We calculated the estimated Vickers hardness, Poisson's ratio and Debye temperature of 14 crystals of space group R3m. The method was MACE-MPA-0, and the program was MACE.

```
crystal     estimated Vickers hardness (GPa)  Poisson's ratio  elastic Debye temperature (K)
GaInSbAs                                 3.4            0.297                            220
AlGa2InSb4                               3.5            0.291                            223
GaInAs2                                  3.5            0.312                            234
AlGaSbAs                                 4.2            0.288                            274
Ga2In3AsP4                               4.6            0.302                            294
GaAlAs2                                  5.2            0.300                            326
Al4Ga3As7                                5.2            0.303                            331
Al5SbAs4                                 4.8            0.315                            332
Si3GeSn                                  5.1            0.300                            341
Ga7As3P4                                 6.0            0.275                            352
Ga5As2P3                                 6.1            0.274                            355
GaBAsP                                   7.2            0.273                            419
Al2AsP                                   5.9            0.312                            427
Si9Ge5                                   6.9            0.259                            436
```

In most cases, a crystal with a higher estimated Vickers hardness also has a higher Debye temperature. This is a tendency, not a law. Among the departures from this tendency is GaAlAs2. Its estimated Vickers hardness of 5.2 GPa exceeds the 4.8 GPa of Al5SbAs4, whereas its Debye temperature (326 K) is lower than the 332 K found for Al5SbAs4.